# Calculated net spin moment per atom and formation energy of crystals of space group Amm2

The table below lists the net spin moment per atom and formation energy of 14 crystals of space group Amm2, calculated with PBEsol in VASP. Only the mean atomic mass is taken directly from the formula rather than from the calculations.

\begin{tabular}{lrrr}
\hline
crystal & net moment per atom (μB) & formation energy (eV/atom) & mean atomic mass (u) \\
\hline
MnFe3Co2Pt2 & 1.90 & -0.047 & 91 \\
Mn5Fe3Pt8 & 1.89 & -0.209 & 125 \\
Co2NiPt & 1.15 & -0.066 & 93 \\
MnFeNi9Pt & 0.97 & -0.063 & 70 \\
Sr2Fe4P3Br3 & 0.82 & -0.611 & 61 \\
NaZr2FeO6 & 0.50 & -2.419 & 36 \\
Fe3Pd2Re3 & 0.47 & 0.078 & 117 \\
FeNiCu5Pt & 0.45 & 0.013 & 78 \\
VMnB2 & 0.33 & -0.685 & 32 \\
FeNiB2 & 0.23 & -0.397 & 34 \\
CoPdSi & 0.18 & -0.485 & 64 \\
KHf2TiO6 & 0.10 & -2.973 & 54 \\
Co2Pd4Si3 & 0.08 & -0.617 & 70 \\
Ti3Co2PdGe3 & 0.07 & -0.683 & 65 \\
\hline
\end{tabular}

Of all entries, Fe3Pd2Re3 shows the highest formation energy, 0.078 eV/atom, and KHf2TiO6 the lowest, -2.973 eV/atom. For most of the crystals, a higher mean atomic mass goes together with a higher formation energy. One departure from the trend involves Mn5Fe3Pt8 and FeNiCu5Pt: Mn5Fe3Pt8 has the higher mean atomic mass of the two (125 u versus 78 u) but the lower formation energy (-0.209 eV/atom versus 0.013 eV/atom). Ti3Co2PdGe3 and FeNiB2 likewise do not follow the tendency. With 65 u, the mean atomic mass of Ti3Co2PdGe3 is higher than the 34 u of FeNiB2, but its formation energy (-0.683 eV/atom) is lower than that of FeNiB2 (-0.397 eV/atom).